# Computed values for films that contain zirconium: minimum direct gap and ionisation energy

Each row of the table is one of 12 films that contain zirconium. The minimum direct gap and ionisation energy are given for each. The calculations used HSE06@PBE and were run in GPAW. The crystal structures were relaxed beforehand, with PBEsol.

```
crystal            crystal structure                    film  minimum direct gap (eV)  ionisation energy (eV)
Zr3Si3H2N6F4(010)                  –   7 Å, H at the surface                    3.990                    6.39
Zr3Hf2O10(110)                     –  7 Å, Hf at the surface                    5.248                    7.25
ZrO2(001)                   I4_1/amd                   5.3 Å                    5.740                    7.12
ZrSiSeO3(110)                      –  9 Å, Se at the surface                    2.948                    5.79
MgZr2O5(001)                    Cmcm                  10.4 Å                    5.435                    6.62
Ba2ZrS4(100)                  I4/mmm                   9.9 Å                    2.545                    5.18
ZrSO(001)                      P2_13                   8.5 Å                    3.435                    5.52
ZrSiO4(001)                   I4_1/a                   7.8 Å                    6.375                    8.72
ZrHfO4(001)                     P2/c                   7.9 Å                    5.436                    7.15
ZrSiC2(11-20)                 P6_3mc                   8.2 Å                    1.760                    4.01
ZrS2(001)                     P2_1/c                  12.4 Å                    2.185                    5.93
Zr3Si3S4O8(001)                    –   8 Å, S at the surface                    2.888                    6.48
```

- Now compare minimum direct gap and ionisation energy. Crystals with a larger minimum direct gap mostly have a higher ionisation energy as well. This is a tendency, not a strict rule.
- Here is a case that breaks the rule. ZrO2(001) has a minimum direct gap of 5.740 eV, Zr3Hf2O10(110) one of 5.248 eV. So the minimum direct gap is larger for ZrO2(001). Its ionisation energy is 7.12 eV, though, and that is lower than 7.25 eV for Zr3Hf2O10(110).
- A further case is ZrSO(001) versus ZrS2(001). ZrSO(001) has the larger minimum direct gap, 3.435 eV compared with 2.185 eV. Even so, its ionisation energy is lower. It comes to 5.52 eV, while ZrS2(001) has 5.93 eV.
- Look at the 8 crystals that contain oxygen. On average their minimum direct gap is 4.688 eV. For all the others it is 2.620 eV.